The following table gives calculated volume per atom, minimum direct gap and effective hole mass for 12 crystals of space group Cm. The calculations used PBEsol and were carried out in VASP 6.6.1.

| crystal | volume per atom (Å³) | minimum direct gap (eV) | hole mass (mₑ) |
|---|---|---|---|
| MgZn3Hg2Se6 | 25.015 | 0.3 | 0.15 |
| NaGaHg2Se3S | 26.732 | 0.4 | 0.18 |
| Si9Ge | 20.298 | 0.8 | 0.21 |
| YScAlN3 | 11.490 | 0.6 | 0.40 |
| Si4GeC5 | 10.822 | 1.9 | 0.47 |
| Sc2Al3In2N7 | 10.466 | 2.4 | 0.52 |
| Si5SnC6 | 11.196 | 1.2 | 0.53 |
| Mg4Te2SeS | 28.546 | 1.5 | 0.55 |
| GaInB2N4 | 9.291 | 1.9 | 0.69 |
| LuScC3N6 | 11.303 | 2.2 | 1.23 |
| CaMg2CdO4 | 14.281 | 1.9 | 2.48 |
| Cd2MoSiO7 | 13.730 | 2.4 | 3.31 |

The table shows a positive tendency between effective hole mass and minimum direct gap. A larger effective hole mass mostly comes with a larger minimum direct gap. CaMg2CdO4 and Sc2Al3In2N7 go against this tendency. The effective hole mass of CaMg2CdO4 (2.48 mₑ) is larger than that of Sc2Al3In2N7 (0.52 mₑ), yet its minimum direct gap (1.9 eV) is smaller than the minimum direct gap of Sc2Al3In2N7 (2.4 eV). Averaged over the 3 crystals that contain selenium, the minimum direct gap is 0.7 eV, compared with 1.7 eV for the remaining crystals. Compare Sc2Al3In2N7 (effective hole mass 0.52 mₑ) with Si5SnC6 (effective hole mass 0.53 mₑ). The effective hole mass is nearly the same, yet the minimum direct gap is 2.4 eV in one case and 1.2 eV in the other.